For 10 crystals of space group Fmm2 I calculated the lattice parameter b, density and volume per atom with PBE+D3(BJ), running the calculations in GPAW. The table lists the results. Unlike the other columns, the mean atomic mass needs no calculation beyond the formula.

| crystal | mean atomic mass (u) | b (Å) | density (g/cm³) | volume per atom (Å³) |
|---|---|---|---|---|
| AlIn3Bi2Sb2 | 129.12 | 9.57 | 7.8 | 27.6 |
| Al3InBi2Sb2 | 107.16 | 8.87 | 6.7 | 26.8 |
| Cs2Au2Br3Cl3 | 100.58 | 11.03 | 5.2 | 32.3 |
| Cs2Ag2Br3Cl3 | 82.76 | 10.72 | 4.6 | 30.0 |
| Cu2WSe2S2 | 76.14 | 7.81 | 5.8 | 21.6 |
| Cs2Cu2Br3Cl3 | 73.90 | 10.70 | 4.3 | 28.4 |
| ZrHf2TiBr4N4 | 72.64 | 8.14 | 5.9 | 20.4 |
| ZnAl2P2I2 | 62.16 | 8.08 | 3.9 | 26.6 |
| Cu2SnP2Cl2 | 54.09 | 7.89 | 4.4 | 20.6 |
| BP | 20.89 | 7.13 | 2.2 | 15.8 |

Crystals with a larger lattice parameter b mostly have a larger volume per atom as well. ZrHf2TiBr4N4 has a larger lattice parameter b than Cu2WSe2S2 (8.14 Å against 7.81 Å), yet its volume per atom is smaller (20.4 Å³ against 21.6 Å³). The 3 crystals that contain caesium have a mean volume per atom of 30.2 Å³, the others one of 22.8 Å³.